The table lists the lattice parameter a and density of 10 crystals of the CsCl type, as calculated with HF in VASP 6.6.1.

```
crystal   a (Å)  density (g/cm³)
ZnO      2.6577              7.2
MgB      2.9363              2.3
SiF      3.1202              2.6
TiAl     3.2274              3.7
PbS      3.7495              7.5
HfN      2.7995             14.6
NbSi     3.1895              6.2
SnTe     4.0037              6.4
SiO      2.8577              3.1
HfGe     3.4209             10.4
```

No consistent tendency links the density to the lattice parameter a among the listed crystals.